For 13 films with (100) faces, the minimum direct gap and ionisation energy were calculated with WC using SIESTA. The results are collected in the following table. All calculations used structures that had previously been relaxed with PBE.

| crystal | crystal structure | film | minimum direct gap (eV) | ionisation energy (eV) |
|---|---|---|---|---|
| Al2O3(100) | C2/m | 5.8 Å | 4.168 | 7.1 |
| HfO2(100) | P4_2/nmc | 3.6 Å | 3.853 | 6.1 |
| ZrO2(100) | P4_2/nmc | 7.2 Å | 3.523 | 6.0 |
| ZrHfO4(100) | P2_1 | 5.1 Å | 3.468 | 7.2 |
| SiGeO4(100) | Cmmm | 6.1 Å | 2.947 | 8.2 |
| Sr2TiSnO6(100) | I4/m | 11.3 Å | 2.608 | 6.1 |
| Ga4InAs5(100) | Imm2 | 4.1 Å | 1.696 | 5.2 |
| MgCd4TeS4(100) | I-4m2 | 6.4 Å | 1.248 | 5.1 |
| Pb3SeS2(100) | Imm2 | 8.6 Å | 1.215 | 4.7 |
| LaNbSi2O8(100) | I-4m2 | 3.5 Å | 1.140 | 6.6 |
| In5As2P3(100) | I-4m2 | 8.6 Å | 1.062 | 5.0 |
| Ga5Sb4As(100) | Imm2 | 8.7 Å | 0.824 | 4.5 |
| PdSeS(100) | Pca2_1 | 11.7 Å | 0.598 | 5.0 |

Ordering the crystals by ionisation energy shows that the minimum direct gap mostly follows. Those with a higher ionisation energy usually have a larger minimum direct gap. The trend does not hold for all pairs. The ionisation energy of SiGeO4(100) is higher than that of HfO2(100) (8.2 eV against 6.1 eV), but its minimum direct gap is smaller (2.947 eV against 3.853 eV). Another case of this kind concerns LaNbSi2O8(100) and ZrO2(100). The ionisation energy of LaNbSi2O8(100), at 6.6 eV, is higher than the 6.0 eV found for ZrO2(100). Nevertheless, its minimum direct gap is smaller, with 1.140 eV compared with 3.523 eV. Averaged over the 7 crystals that contain oxygen, the minimum direct gap is 3.101 eV. The average for the other crystals is 1.107 eV.